Formation energy, density of states near the Fermi level and volume per atom of crystals that contain carbon

For each of 10 crystals that contain carbon, we calculated the formation energy, density of states near the Fermi level and volume per atom with PBEsol, using GPAW.

\begin{tabular}{lrrr}
\hline
crystal & formation energy (eV/atom) & DOS within 0.2 eV of the Fermi level (states/eV per atom) & volume per atom (Å³) \\
\hline
Si3Sn2C (Imm2) & 0.434 & 0.136 & 20.4 \\
Ge2PbC (R3m) & 0.682 & 0.110 & 20.6 \\
Ta2NbV2C5 (Immm) & -0.547 & 0.442 & 10.2 \\
BaPd2SeC (P4mm) & -0.183 & 0.360 & 18.8 \\
ZrHfWC (P-6m2) & -0.239 & 0.896 & 16.0 \\
ZrTiC2 (I4\_1/amd) & -0.849 & 0.151 & 11.4 \\
TaWC2 (P-6m2) & -0.153 & 0.380 & 12.4 \\
Zr2TaC3 (I4/mmm) & -0.874 & 0.239 & 12.0 \\
Si5GeC2 (Cm) & 0.437 & 0.280 & 15.2 \\
HfW4C5 (P-6m2) & -0.199 & 0.361 & 10.7 \\
\hline
\end{tabular}

Of all the crystals in the table, Ge2PbC has the highest formation energy (0.682 eV/atom) and Zr2TaC3 has the lowest formation energy (−0.874 eV/atom). In this set, a larger volume per atom generally comes with a higher formation energy, although the relation is not strict.

Compare BaPd2SeC and Si5GeC2. The volume per atom of BaPd2SeC (18.8 Å³) is larger than that of Si5GeC2 (15.2 Å³), but the formation energy of BaPd2SeC (−0.183 eV/atom) is lower than that of Si5GeC2 (0.437 eV/atom). The tendency fails for ZrHfWC and TaWC2 as well. Although ZrHfWC is the one with the larger volume per atom, at 16.0 Å³ versus 12.4 Å³, its formation energy of −0.239 eV/atom is lower than the −0.153 eV/atom of TaWC2. The 3 crystals that contain zirconium have a mean formation energy of −0.654 eV/atom, compared with 0.067 eV/atom for the rest.